The following 8 crystals that contain oxygen were calculated with PBE in VASP 6.6.1. The table gives their mean nearest-neighbour distance and band gap.

| crystal | mean nearest-neighbour distance (Å) | band gap (eV) |
|---|---|---|
| KLaZr2O6 (Pmma) | 2.1896 | 3.376 |
| BaSrI2O (Ima2) | 2.8708 | 3.169 |
| NbSi2BiO8 (I-4m2) | 1.7495 | 1.089 |
| MgZnCu2O4 (Pmmm) | 2.1186 | 0.000 |
| CaZnCu4O6 (Pmm2) | 1.9607 | 0.000 |
| InAgO2 (P4/mmm) | 2.2152 | 0.000 |
| Ba2Tl2CuO6 (Cmce) | 2.1567 | 0.000 |
| BaNbO3 (cubic perovskite) | 2.2354 | 0.000 |

The band gap and the mean nearest-neighbour distance show no clear relation in this table. The mean nearest-neighbour distance ranges from 1.7495 Å for NbSi2BiO8 to 2.8708 Å for BaSrI2O.